# Crystals that contain oxygen compared by band gap and volume per atom

Values for band gap and volume per atom of 8 crystals that contain oxygen come from PBEsol calculations run in the unnamed plane-wave code.

```
crystal    structure  band gap (eV)  volume per atom (Å³)
Sr3V2O7       I4/mmm           0.00                 12.06
Hf3TiO8         Cmmm           1.68                 10.31
ZrHf3O8         Cmmm           3.41                 10.72
BaPbO3           R3m           0.00                 15.71
HfO2        fluorite           3.69                 10.69
TeO3            Pnma           1.31                 11.96
CdO        rock salt           0.00                 12.90
Ba2CeRuO6      Fm-3m           0.00                 14.64
```

Where the volume per atom is larger, the band gap is mostly smaller. ZrHf3O8 breaks the pattern relative to Hf3TiO8, with a larger volume per atom (10.72 Å³ vs 10.31 Å³) but a larger band gap (3.41 eV vs 1.68 eV). Split the table: the 3 crystals that contain hafnium average 2.93 eV in band gap, the others 0.26 eV.

Expect band gaps from PBEsol to be somewhat smaller than experiment.